Calculations with LDA, run in Quantum ESPRESSO, supplied the ionisation energy and minimum direct gap of the 7 films that contain selenium collected in the table below. All values refer to crystal structures that were relaxed beforehand with r2SCAN.

\begin{tabular}{lrrrr}
\hline
crystal & crystal structure & film & ionisation energy (eV) & minimum direct gap (eV) \\
\hline
GeSnTeSe(11-20) & R3m & 10.5 Å & 4.94 & 0.7 \\
ZnHgTeSe(11-20) & R3m & 6.5 Å & 5.52 & 0.9 \\
Ge2TeSe(010) & Cm & 12.1 Å & 5.11 & 0.9 \\
CdSe(110) & zinc blende & 10.8 Å & 5.85 & 1.0 \\
Cd2TeSe(11-20) & P3m1 & 8.9 Å & 5.78 & 1.4 \\
Mg3Se2S(11-20) & P3m1 & 6.2 Å & 6.09 & 2.6 \\
GeSe2O6(010) & P2\_1/c & 7.0 Å & 7.75 & 3.4 \\
\hline
\end{tabular}

Of all the crystals listed, GeSe2O6(010) has the highest ionisation energy, namely 7.75 eV, and GeSnTeSe(11-20) the lowest, namely 4.94 eV. In most cases, the crystals with the larger minimum direct gap are also the ones with the higher ionisation energy. The trend does not always hold. Cd2TeSe(11-20) has a larger minimum direct gap than CdSe(110) (1.4 eV against 1.0 eV), yet its ionisation energy is lower: 5.78 eV compared with 5.85 eV. The 4 crystals in the table that contain tellurium have a mean ionisation energy of 5.34 eV, compared with 6.56 eV for the rest.